Listed below are 12 crystals that contain niobium with their density and mean nearest-neighbour distance, as obtained from rev-vdW-DF2 calculations in VASP 6.6.1. The mean atomic mass listed in the table follows from the formula of each crystal rather than from the computed results.

| crystal | density (g/cm³) | mean atomic mass (u) | mean nearest-neighbour distance (Å) |
|---|---|---|---|
| NbW3Se8 (Pm) | 8.37 | 106.35 | 2.568 |
| Nb3Ru3Si2GeSn (Pm) | 8.01 | 82.94 | 2.480 |
| NbReSe3S (P3m1) | 7.46 | 91.35 | 2.522 |
| NbFeTe4 (P2/m) | 7.17 | 109.86 | 2.649 |
| TiNbCN (R3m) | 6.61 | 41.70 | 2.161 |
| Nb2MoSnSe8 (Pmm2) | 6.29 | 86.02 | 2.596 |
| TiNbTe2Se2 (P3m1) | 6.21 | 92.32 | 2.656 |
| TiNb2PdSi4 (Pm) | 6.18 | 56.55 | 2.543 |
| Nb3MoSe6S2 (P3m1) | 6.02 | 76.05 | 2.548 |
| TaNb2ReS8 (P2/m) | 5.93 | 67.45 | 2.450 |
| TaNbS4 (Cm) | 5.78 | 67.02 | 2.469 |
| Nb2Si6Ge3C5 (P3m1) | 4.62 | 39.52 | 2.061 |

For most crystals in the table, a higher density is accompanied by a higher mean atomic mass. An exception to this tendency is TiNbCN: its density is higher than that of Nb3MoSe6S2 (6.61 g/cm³ against 6.02 g/cm³), yet its mean atomic mass is lower (41.70 u against 76.05 u). That Nb3MoSe6S2 is less dense than TiNbCN while having heavier atoms is accounted for by the room each atom occupies, 20.968 Å³ compared with 10.481 Å³. Likewise, a higher density is obtained for Nb3Ru3Si2GeSn than for TiNbTe2Se2 (8.01 g/cm³ against 6.21 g/cm³), while the mean atomic mass of Nb3Ru3Si2GeSn, at 82.94 u, is lower than the 92.32 u computed for TiNbTe2Se2. The lower density of TiNbTe2Se2 compared with Nb3Ru3Si2GeSn is explained by its volume per atom, 24.701 Å³ against 17.203 Å³, which outweighs its heavier atoms. The density ranges from 4.62 g/cm³ for Nb2Si6Ge3C5 to 8.37 g/cm³ for NbW3Se8. The density of Nb2MoSnSe8 is 6.29 g/cm³ and that of TiNb2PdSi4 is 6.18 g/cm³, so the two are close in this respect. Their mean atomic mass, however, is 86.02 u and 56.55 u respectively.